Crystals that contain tantalum: volume per atom and formation energy

We calculate the volume per atom and formation energy of 13 crystals that contain tantalum with rev-vdW-DF2, using VASP, and collect the results in the table below.

| crystal | structure | volume per atom (Å³) | formation energy (eV/atom) |
|---|---|---|---|
| Ti2TaMoSe8 | Pmm2 | 21.559 | −0.8758 |
| Ta3WTe2Se6 | P3m1 | 22.953 | −0.5865 |
| Ta2GaC | R3m | 14.190 | −0.5550 |
| TaPt2Te6 | C2/m | 26.660 | −0.2550 |
| Ta4WN4Cl4 | P3m1 | 17.293 | −0.5294 |
| TiTaSnS6 | R3 | 21.111 | −1.0083 |
| TaPb2SbO6 | Pmm2 | 16.270 | −1.8442 |
| TaGe2Sb | P3m1 | 24.674 | 0.3517 |
| Ta3Mo | P2/m | 17.288 | −0.0591 |
| ZrTaTeSe3 | P3m1 | 24.912 | −0.8772 |
| TaCrS4 | P-6m2 | 17.705 | −0.9588 |
| TaW3Se3S5 | Cm | 19.258 | −0.8690 |
| TaReS4 | P-6m2 | 18.462 | −0.8163 |

The formation energy does not follow the volume per atom in any clear way here.